Computed formation energy, band gap and effective electron mass of crystals of space group I222

The table lists the formation energy, band gap and effective electron mass of 7 crystals of space group I222, calculated with PBE in GPAW 26.7.0. No calculation is needed for the mean atomic mass, which follows from the formula.

```json
[
  {"crystal": "Ba4MgZnAs4", "formation energy (eV/atom)": -0.994, "band gap (eV)": 0.7, "mean atomic mass (u)": 94, "electron mass (mₑ)": 0.4},
  {"crystal": "Na4VSbAs4", "formation energy (eV/atom)": -0.337, "band gap (eV)": 0.9, "mean atomic mass (u)": 56, "electron mass (mₑ)": 1.3},
  {"crystal": "K3Nb2Ag6PS12", "formation energy (eV/atom)": -0.637, "band gap (eV)": 1.0, "mean atomic mass (u)": 57, "electron mass (mₑ)": 0.8},
  {"crystal": "K3NbAg6P2S12", "formation energy (eV/atom)": -0.561, "band gap (eV)": 1.1, "mean atomic mass (u)": 54, "electron mass (mₑ)": 0.5},
  {"crystal": "Na4NbSbAs4", "formation energy (eV/atom)": -0.352, "band gap (eV)": 1.2, "mean atomic mass (u)": 61, "electron mass (mₑ)": 1.1},
  {"crystal": "Na4TaSbAs4", "formation energy (eV/atom)": -0.339, "band gap (eV)": 1.3, "mean atomic mass (u)": 69, "electron mass (mₑ)": 0.7},
  {"crystal": "ZrHf4GeO12", "formation energy (eV/atom)": -2.915, "band gap (eV)": 4.4, "mean atomic mass (u)": 59, "electron mass (mₑ)": 0.7}
]
```

There is no clear relation between the band gap and the formation energy of these crystals. Range of the band gap: from 0.7 eV for Ba4MgZnAs4 to 4.4 eV for ZrHf4GeO12. Mean band gap: 1.0 eV for the 4 crystals that contain arsenic, 2.2 eV for the rest. In the series Na4VSbAs4 0.9 eV, Na4NbSbAs4 1.2 eV, Na4TaSbAs4 1.3 eV, one element moves down its group, and the band gap rises at each step.

Band gaps calculated with PBE are usually smaller than measured ones.